# Calculated values of bulk modulus, Poisson's ratio and volume per atom for crystals that contain silicon

The following table reports calculated bulk modulus, Poisson's ratio and volume per atom for 14 crystals that contain silicon, obtained with SevenNet-l3i5 in SevenNet 0.13.0.

```
crystal               bulk modulus (GPa)  Poisson's ratio  volume per atom (Å³)
Ni3IrSi3Ge (Pm)                   168.75           0.3695                 13.17
ScVSi2S2 (P4mm)                    93.83           0.3026                 16.15
Si3Sn4C (P3m1)                     56.54           0.3079                 25.05
V4Co2Ni2SiGe3 (Fmm2)              210.88           0.4206                 14.06
HfVNiSi2 (I-4m2)                  168.20           0.3566                 14.50
Si16GeC3 (P1)                      99.91           0.3076                 17.13
Pd6Si5Ge (P4mm)                   131.87           0.4507                 14.98
NiPd3Ru2Si3 (Pm)                  217.44           0.3943                 13.71
BaCa4Si3 (P4/mmm)                  37.73           0.2847                 30.13
Si3Ge2SnN8 (C2)                   204.04           0.2980                 11.32
WMo3Si8 (C2/m)                    206.31           0.3006                 13.63
TiNbSi3Ge (C2)                    144.31           0.2808                 14.89
Hf2CoNi3Si4 (C222)                199.42           0.3759                 13.59
Hf2SiSnO8 (Immm)                  204.36           0.2933                 11.46
```

Among the crystals considered, BaCa4Si3 has the largest volume per atom (30.13 Å³), whereas Si3Ge2SnN8 has the smallest volume per atom (11.32 Å³). A larger volume per atom is, for most of the crystals, accompanied by a lower bulk modulus. This trend is not without exceptions. V4Co2Ni2SiGe3 has a larger volume per atom than Ni3IrSi3Ge (14.06 Å³ against 13.17 Å³), yet its bulk modulus is higher (210.88 GPa against 168.75 GPa).